# The formation energy, mean nearest-neighbour distance, net spin moment per atom and density of states near the Fermi level of crystals that contain iron

For 11 crystals that contain iron, the table gives the formation energy, mean nearest-neighbour distance, net spin moment per atom and density of states near the Fermi level. These are calculated values, obtained with r2SCAN in the unnamed code.

| crystal | structure | formation energy (eV/atom) | mean nearest-neighbour distance (Å) | net moment per atom (μB) | DOS within 0.2 eV of the Fermi level (states/eV per atom) |
|---|---|---|---|---|---|
| Cr3Fe3Sn2 | P-6m2 | 0.317 | 2.4617 | 1.0 | 0.45 |
| MnFe3 | Cu3Au type | 0.127 | 2.6254 | 3.0 | 0.63 |
| FeTe | NiAs type | 0.106 | 2.6571 | 1.4 | 0.87 |
| FeCoPd2 | F-43m | 0.016 | 2.6072 | 1.4 | 0.94 |
| FeNi3 | Cu3Au type | -0.131 | 2.4848 | 1.3 | 0.59 |
| Fe5Ni2Pd2Pt | P4mm | -0.132 | 2.5837 | 1.8 | 0.67 |
| Ta4Fe2IrOs | R-3m | -0.274 | 2.7018 | 0.5 | 0.62 |
| Fe2NiPt5 | I4/mmm | -0.287 | 2.7058 | 1.2 | 0.64 |
| Ba2Fe2Se2Br2O | I4/mmm | -1.522 | 2.7442 | 0.9 | 0.18 |
| SrLuFe2O5 | P4/mmm | -2.480 | 2.0864 | 0.9 | 0.23 |
| BaYFe2O5 | P4/mmm | -2.521 | 2.1248 | 1.0 | 0.21 |

There is a tendency for the density of states near the Fermi level and the net spin moment per atom to rise together, so a higher density of states near the Fermi level usually comes with a larger net spin moment per atom. Compare Ta4Fe2IrOs and BaYFe2O5. The density of states near the Fermi level is higher for Ta4Fe2IrOs (0.62 states/eV per atom against 0.21 states/eV per atom), but the net spin moment per atom of Ta4Fe2IrOs is smaller (0.5 μB against 1.0 μB), contrary to the trend. The density of states near the Fermi level of MnFe3 (0.63 states/eV per atom) is close to that of Ta4Fe2IrOs (0.62 states/eV per atom), yet their net spin moment per atom differs clearly, at 3.0 μB and 0.5 μB. The net spin moment per atom is largest for MnFe3, with 3.0 μB, and smallest for Ta4Fe2IrOs, with 0.5 μB.

Not every crystal here is known to be makeable. Calculations like these cannot show that, and some of the crystals exist only on paper.